### Films that contain strontium compared by surface energy and mean nearest-neighbour distance

Below are calculated values of surface energy and mean nearest-neighbour distance for 14 films that contain strontium. The calculations used MACE-MPA-0 in MACE 0.3.16.

```
crystal           crystal structure    film  surface energy (J/m²)  mean nearest-neighbour distance (Å)
Sr2MgWO6(100)                  I4/m  11.1 Å                   1.25                                 2.04
SrHfO3(100)                  I4/mcm  11.4 Å                   1.19                                 2.14
Sr2SnO4(110)                   Cmce   5.2 Å                   1.00                                 2.13
SrMgO2(001)                    Pnma   5.7 Å                   0.97                                 2.03
BaSrZr2O6(100)                I-42m   5.8 Å                   0.85                                 2.13
Sr2CN2Cl2(100)                 C2/m   9.5 Å                   0.74                                 2.05
SrZn2P2(11-20)                P-3m1   8.1 Å                   0.73                                 2.55
BaSrCa2Sb2O(100)               I4mm   9.6 Å                   0.72                                 2.77
Sr2CdPt2(100)                  Immm   6.8 Å                   0.71                                 2.85
Sr2N(11-20)                    R-3m   9.5 Å                   0.59                                 2.43
SrCu2Sb2(100)                P4/nmm   9.2 Å                   0.52                                 2.74
Sr3Hg2(100)                  P4/mbm   9.1 Å                   0.42                                 3.32
Ba2Sr7(0001)                  P-3m1  12.3 Å                   0.32                                 4.06
SrI2(100)                      Pnma  12.6 Å                   0.06                                 3.34
```

Of all entries, Sr2MgWO6(100) shows the highest surface energy (1.25 J/m²). The lowest surface energy belongs to SrI2(100) (0.06 J/m²). A larger mean nearest-neighbour distance usually goes with a lower surface energy here. This is a tendency, not a strict rule.

Compare SrHfO3(100) with Sr2CN2Cl2(100). The mean nearest-neighbour distance of SrHfO3(100) is larger, at 2.14 Å versus 2.05 Å. Its surface energy, at 1.19 J/m² versus 0.74 J/m², is higher all the same. BaSrCa2Sb2O(100) and Sr2N(11-20) form a further exception. BaSrCa2Sb2O(100) has the larger mean nearest-neighbour distance, 2.77 Å against 2.43 Å, yet its surface energy is higher, 0.72 J/m² against 0.59 J/m². Sr2MgWO6(100) and Sr2CN2Cl2(100) are close in mean nearest-neighbour distance: 2.04 Å and 2.05 Å. In surface energy they are far apart: 1.25 J/m² and 0.74 J/m². Split the table into the 6 crystals that contain oxygen and the rest. The mean surface energy is 1.00 J/m² for the first group and 0.51 J/m² for the second.